## Calculated values of density of states near the Fermi level and work function for films with (110) faces

The following table collects the calculated density of states near the Fermi level and work function of 11 films with (110) faces. The calculations were carried out in GPAW at the r2SCAN level.

```
crystal       crystal structure    film  DOS within 0.2 eV of the Fermi level (states/eV per atom)  work function (eV)
Cd(110)                  I4/mmm  13.6 Å                                                      0.293                3.93
GaSnTe2(110)             P4/mmm   9.1 Å                                                      0.360                4.76
WAs(110)                 I4_1md   4.7 Å                                                      0.411                4.96
AuSn(110)             CsCl type   7.4 Å                                                      0.449                4.47
NiSi(110)                P4/mmm   9.2 Å                                                      0.477                4.81
AlNiCu(110)                I4mm   8.2 Å                                                      0.489                4.91
HfTaB2(110)              P4/mmm   9.3 Å                                                      0.540                5.03
TiTaRu2(110)             P4/mmm   6.5 Å                                                      0.735                4.62
ScAg(110)             CsCl type  14.4 Å                                                      0.909                3.69
Mo(110)                     bcc   6.7 Å                                                      0.920                4.70
Zr2Cu(110)               I4/mmm   4.5 Å                                                      1.414                3.95
```

- Within this table, the work function and the density of states near the Fermi level show no clear relation.
- Although the work function of Cd(110) (3.93 eV) is close to that of Zr2Cu(110) (3.95 eV), their density of states near the Fermi level differs markedly: 0.293 states/eV per atom against 1.414 states/eV per atom.
- Of all crystals listed, HfTaB2(110) has the largest work function (5.03 eV) and ScAg(110) the smallest (3.69 eV).